Mean nearest-neighbour distance and surface energy: values for films with (11-20) faces

Calculations with PBE in VASP supplied the mean nearest-neighbour distance and surface energy shown below for 12 films with (11-20) faces.

```
crystal	crystal structure	film	mean nearest-neighbour distance (Å)	surface energy (J/m²)
Sb(11-20)	R-3m	10.9 Å	2.8536	0.37
GeTe(11-20)	R3m	4.2 Å	2.8032	0.17
CsRbF2(11-20)	R-3m	8.4 Å	2.7552	0.25
BaMg2P2(11-20)	P-3m1	6.6 Å	2.6941	0.75
ZrHfSe4(11-20)	R-3m	10.0 Å	2.6344	-0.31
LuY2Ni3Sb3(11-20)	P3m1	9.0 Å	2.6276	1.25
Ru(11-20)	hcp	9.5 Å	2.6155	3.44
Al2Ga2AsP3(11-20)	R3m	7.9 Å	2.3672	0.74
B2SbP(11-20)	P3m1	6.9 Å	1.9923	0.79
Mg2ZnCdO4(11-20)	P3m1	6.7 Å	1.9589	0.93
TiSiC2(11-20)	P3m1	8.0 Å	1.8994	1.92
LiCoO2(11-20)	P6_3mc	7.1 Å	1.8875	1.98
```

- No crystal in the table exceeds the mean nearest-neighbour distance of Sb(11-20), which is 2.8536 Å, and none falls below that of LiCoO2(11-20), which is 1.8875 Å.
- As a rule, though not without exceptions, the crystals whose surface energy is higher have the smaller mean nearest-neighbour distance.
- One exception is Sb(11-20): its surface energy of 0.37 J/m² is higher than the -0.31 J/m² of ZrHfSe4(11-20), but its mean nearest-neighbour distance, 2.8536 Å, is larger than that of ZrHfSe4(11-20), 2.6344 Å.
- Another exception concerns Ru(11-20) and Mg2ZnCdO4(11-20). Of the two, Ru(11-20) has the higher surface energy, 3.44 J/m² as opposed to 0.93 J/m², whereas its mean nearest-neighbour distance is larger: 2.6155 Å for Ru(11-20) and 1.9589 Å for Mg2ZnCdO4(11-20).